Crystals that contain sodium: minimum direct gap and formation energy

The table lists the minimum direct gap and formation energy of 7 crystals that contain sodium, calculated with r2SCAN in GPAW. Mean atomic masses were taken from the formulas and did not come from the calculations.

```
crystal  structure  minimum direct gap (eV)  mean atomic mass (u)  formation energy (eV/atom)
NaLi3H4       Pmmm                    4.125                   6.0                      −0.377
Na2CO3    P6_3/mmc                    4.039                  17.7                      −1.856
NaBiTe2   I4_1/amd                    0.606                 121.8                      −0.595
NaTlCl3      Fm-3m                    1.659                  66.7                      −1.229
NaCuO       I4/mmm                    1.738                  34.2                      −1.077
NaBH4         Cmcm                    7.222                   6.3                      −0.363
K5NaS3       P-62m                    1.889                  35.0                      −1.095
```

The largest minimum direct gap was found for NaBH4, at 7.222 eV. The smallest minimum direct gap belonged to NaBiTe2, at 0.606 eV. As a tendency, the minimum direct gap was smaller for crystals with a higher mean atomic mass. Against this tendency, the minimum direct gap of NaBH4 (7.222 eV) was larger than that of NaLi3H4 (4.125 eV), even though its mean atomic mass was higher (6.3 u against 6.0 u).